## Point defects in crystals that contain gold: distance to the site's neighbours and density of states near the Fermi level

For 14 point defects in crystals that contain gold we have calculated the distance to the site's neighbours and density of states near the Fermi level with r2SCAN, using the unnamed plane-wave code, and the results are collected in the following table.

```
crystal      crystal structure                      defect  mean distance to neighbours (Å)  DOS within 0.4 eV of the Fermi level (states/eV per atom)
RbIn2Au4                I4/mcm  Cs-doped, cell of 28 atoms                             3.54                                                       0.33
TiAu                    P4/nmm                    12.5% Ag                             2.99                                                       0.54
AuSn                 NiAs type  Na-doped, cell of 32 atoms                             2.98                                                       0.33
In2Au             antifluorite  Hg-doped, cell of 24 atoms                             2.94                                                       0.31
CaAu2Ge2                I4/mmm  Sb-doped, cell of 25 atoms                             2.83                                                       0.28
In2AuSn2                  C222                      25% As                             2.80                                                       0.39
CuAu                    P4/mmm  Mn-doped, cell of 32 atoms                             2.78                                                       0.28
Ti3Au                    Pm-3n                      25% Ni                             2.78                                                       1.07
BeAu                     P2_13  In-doped, cell of 32 atoms                             2.73                                                       0.13
AuSnSb                   P2_13  Ge-doped, cell of 24 atoms                             2.67                                                       0.38
SrGa2Au2                  Cmme  Ge-doped, cell of 30 atoms                             2.63                                                       0.40
Cu3Au               Cu3Au type  Pd-doped, cell of 32 atoms                             2.61                                                       0.27
NiCu2Au                   P2/m                      25% Li                             2.58                                                       0.59
Ba3Zn2Au2P4              P-3m1  Al-doped, cell of 44 atoms                             2.48                                                       0.22
```

- The density of states near the Fermi level ranges from 0.13 states/eV per atom for In-doped BeAu up to 1.07 states/eV per atom for Ti3Au with 25% Ni.
- Comparing the distance to the site's neighbours with the density of states near the Fermi level, we find no clear pattern connecting the two for these crystals.
- A similar distance to the site's neighbours does not guarantee a similar density of states near the Fermi level. For In2AuSn2 with 25% As and Ti3Au with 25% Ni the distance to the site's neighbours is 2.80 Å and 2.78 Å, but the density of states near the Fermi level is 0.39 states/eV per atom and 1.07 states/eV per atom.